Consider the 8 point defects in crystals that contain hafnium in the table below, whose maximum atomic spin moment and maximum gap near the Fermi level have been obtained from r2SCAN calculations run in VASP.

\begin{tabular}{lrrrr}
\hline
crystal & crystal structure & defect & max. spin moment of an atom (μB) & max. gap near the Fermi level (eV) \\
\hline
Hf3N4 & I-43d & 4.17\% Pd & 0.0 & 0.8 \\
Zr3Hf3N4O6 & Cm & 16.7\% V & 1.0 & 0.9 \\
HfS2 & I-42d & 25\% Al & 0.3 & 1.8 \\
HfSn3O8 & C222 & 4.17\% N & 0.6 & 2.1 \\
HfPbO3 & R3c & Ag-doped, cell of 30 atoms & 0.2 & 3.1 \\
ScHfTaO6 & P4\_2nm & Sc vacancy, cell of 35 atoms & 0.5 & 3.1 \\
HfO2 & rutile & 12.5\% F & 0.3 & 4.1 \\
ZrHfGe2O8 & I-4 & 25\% Ga & 0.1 & 4.6 \\
\hline
\end{tabular}

The maximum gap near the Fermi level is largest for ZrHfGe2O8 with 25% Ga, at 4.6 eV, and smallest for Hf3N4 with 4.17% Pd, at 0.8 eV. The maximum gap near the Fermi level does not follow the maximum atomic spin moment in any obvious way here.